For 9 crystals of three elements, the shear modulus and bulk modulus below were calculated with SevenNet-l3i5+D3(BJ) in SevenNet. The mean atomic mass needs no calculation of the crystal. The formula gives it.

```
crystal   structure  shear modulus (GPa)  mean atomic mass (u)  bulk modulus (GPa)
Si5PbN8        R-3m                  164                  32.8                 233
Si4GeC5         R3m                  126                  24.5                 215
SnC3O8           C2                   52                  23.6                  96
AlNO4        P3_221                   37                  17.5                  74
Mg2PBr          R3m                   10                  39.9                  44
ZrSn3S8        C2/m                   22                  58.7                  39
Bi4Se3S3       P2/m                   15                 116.9                  30
SiSnS4        P-4m2                   12                  45.8                  26
Li2BiCl5       I4/m                   10                  50.0                  22
```

Crystals with a higher bulk modulus mostly have a higher shear modulus. Compare Mg2PBr and Bi4Se3S3: Mg2PBr has the higher bulk modulus (44 GPa, 30 GPa), but the lower shear modulus (10 GPa, 15 GPa). At 233 GPa, the bulk modulus of Si5PbN8 is the highest. At 22 GPa, that of Li2BiCl5 is the lowest.